Below are the density, volume per atom and density of states near the Fermi level of 13 crystals of two elements. They were calculated, not measured. The method was r2SCAN+rVV10, and the program was the unnamed code.

| crystal | density (g/cm³) | volume per atom (Å³) | DOS within 0.2 eV of the Fermi level (states/eV per atom) |
|---|---|---|---|
| Si5C (I-4m2) | 2.57 | 16.408 | 0.035 |
| Ge3Pb (P-4m2) | 6.60 | 26.753 | 0.077 |
| CrB4 (Immm) | 4.31 | 7.338 | 0.097 |
| Cu2Si (P-62m) | 7.20 | 11.929 | 0.207 |
| NbO (Pm-3m) | 7.28 | 12.428 | 0.331 |
| NbSi2 (Cmcm) | 5.53 | 14.929 | 0.378 |
| AlNi2 (P-3m1) | 7.18 | 11.127 | 0.558 |
| BiI (rock salt) | 7.53 | 37.031 | 0.797 |
| LaPd5 (P6/mmm) | 10.22 | 18.168 | 0.797 |
| TaIr5 (C2/m) | 21.71 | 14.560 | 0.803 |
| ThIr2 (cubic Laves) | 18.31 | 18.638 | 0.902 |
| Ni2Ir7 (P-31m) | 20.13 | 13.408 | 1.155 |
| ThRu2 (cubic Laves) | 13.10 | 18.340 | 1.171 |

Sorted by density of states near the Fermi level, the table starts with Si5C at 0.035 states/eV per atom. It ends with ThRu2 at 1.171 states/eV per atom. In most pairs of crystals, the one with the higher density also has the higher density of states near the Fermi level. TaIr5 and ThRu2 go against this tendency. TaIr5 has the higher density, 21.71 g/cm³ against 13.10 g/cm³. Yet its density of states near the Fermi level is lower, 0.803 states/eV per atom against 1.171 states/eV per atom. Taken together, the 3 crystals that contain iridium average 0.953 states/eV per atom in density of states near the Fermi level. The remaining crystals average 0.445 states/eV per atom.